Results for crystals that contain lanthanum, elastic constant C12, longitudinal speed of sound and mean nearest-neighbour distance

This log entry collects the elastic constant C12, longitudinal speed of sound and mean nearest-neighbour distance of 15 crystals that contain lanthanum, calculated at the MACE-MPA-0 level in MACE.

| crystal | C12 (GPa) | longitudinal speed of sound (km/s) | mean nearest-neighbour distance (Å) |
|---|---|---|---|
| La2AlNiO6 (P4/mmm) | 121.54 | 6.89 | 2.0703 |
| NaLaTa2O6 (Fm-3m) | 112.53 | 6.03 | 2.1780 |
| KLaNb2O6 (P4/mmm) | 99.53 | 6.82 | 2.1913 |
| LaAl3Pd2 (P6/mmm) | 56.87 | 4.95 | 2.7524 |
| LaTiSO2 (P4/mmm) | 160.30 | 6.34 | 2.2350 |
| La2Cu2Ag (P4/mbm) | 42.55 | 3.33 | 2.8363 |
| La2ScAlO6 (Fm-3m) | 104.34 | 7.01 | 2.0796 |
| CsLaHf2O6 (P4/mmm) | 102.52 | 5.90 | 2.2430 |
| LaAl7Au3 (R-3c) | 81.45 | 4.94 | 2.6750 |
| La2CdSiO6 (R-3) | 106.87 | 5.33 | 1.9808 |
| LaInRh2Pb (I4mm) | 72.33 | 3.21 | 2.8008 |
| KLaTi2O6 (P4/mmm) | 103.90 | 7.87 | 2.1158 |
| LaYBr3Cl3 (P-6) | 11.91 | 3.26 | 2.9348 |
| KLaZrO4 (P4/nmm) | 33.37 | 5.50 | 2.1945 |
| La2TiSnO6 (R-3) | 128.70 | 4.62 | 2.1162 |

There is a general tendency for a larger mean nearest-neighbour distance to come with a lower longitudinal speed of sound. An exception is KLaNb2O6 against La2CdSiO6. Its mean nearest-neighbour distance is larger (2.1913 Å against 1.9808 Å), yet its longitudinal speed of sound is higher (6.82 km/s against 5.33 km/s). Some of these crystals exist only on paper, and the calculations here do not show which of them can be made.